The band gaps given here for 8 crystals of space group R-3c are calculated values, obtained with LDA in Quantum ESPRESSO. The structures used had been relaxed beforehand with PBE. The mean atomic mass listed in the table is obtained from the formula alone.

```
crystal  band gap (eV)  mean atomic mass (u)
AlBO3            5.639                  17.2
Al2O3            5.793                  20.4
GaBO3            3.711                  25.7
Ti2O3            0.000                  28.7
AlGaO3           2.786                  28.9
InBO3            2.501                  34.7
Ga2O3            2.298                  37.5
ZnWO3            0.000                  59.4
```

The band gap decreases at every step of the series AlBO3 5.639 eV, GaBO3 3.711 eV, InBO3 2.501 eV, in which a single element moves down its group. Crystals with a larger band gap tend to have a lower mean atomic mass. An exception is formed by InBO3 and Ti2O3: InBO3 has the larger band gap (2.501 eV against 0.000 eV), yet its mean atomic mass is higher (34.7 u against 28.7 u). The mean band gap is 4.739 eV among the 3 crystals that contain aluminium and 1.702 eV among the others.